The data cover 14 point defects in crystals that contain platinum. Their change in volume per atom and density of states near the Fermi level were computed in VASP at the r2SCAN level.

```
crystal    crystal structure                      defect  change in volume (%)  DOS within 0.4 eV of the Fermi level (states/eV per atom)
Y2ZnPt                P4/mmm                      25% Ga                  −0.2                                                       0.54
AlPtMo6                 Pm-3  Au-doped, cell of 32 atoms                   0.3                                                       0.62
AgPtRu2                 P3m1                    16.7% Au                   2.4                                                       0.67
AuPt                    R-3m  Ni-doped, cell of 32 atoms                  −0.7                                                       0.68
TiPt6Si2                 P-6  Sb-doped, cell of 27 atoms                   3.1                                                       0.28
AlPt3             Cu3Au type  Ge-doped, cell of 32 atoms                   0.4                                                       0.55
Ag3Pt             Cu3Au type  Ir-doped, cell of 32 atoms                  −0.2                                                       0.39
Al3NiPtRh               P4mm  Ga-doped, cell of 24 atoms                   0.2                                                       0.36
PtBi2                   P31m  In-doped, cell of 27 atoms                  −0.9                                                       0.40
PtTe2              CdI2 type   S-doped, cell of 27 atoms                  −0.9                                                       0.36
PdPtSiGe                  Pm                      25% Ga                  −0.7                                                       0.24
Ni3Pt             Cu3Au type  Au-doped, cell of 32 atoms                   2.0                                                       1.14
LiPt2            cubic Laves                      25% Bi                   4.1                                                       0.46
Pt4SiGe3                  Pm                      25% Ag                   3.7                                                       0.31
```

In this table, the density of states near the Fermi level does not follow the change in volume per atom in any clear way. For the 3 crystals that contain silicon, the density of states near the Fermi level averages 0.28 states/eV per atom. For all others it averages 0.56 states/eV per atom. Au-doped Ni3Pt has the highest density of states near the Fermi level, with 1.14 states/eV per atom. PdPtSiGe with 25% Ga has the lowest, with 0.24 states/eV per atom.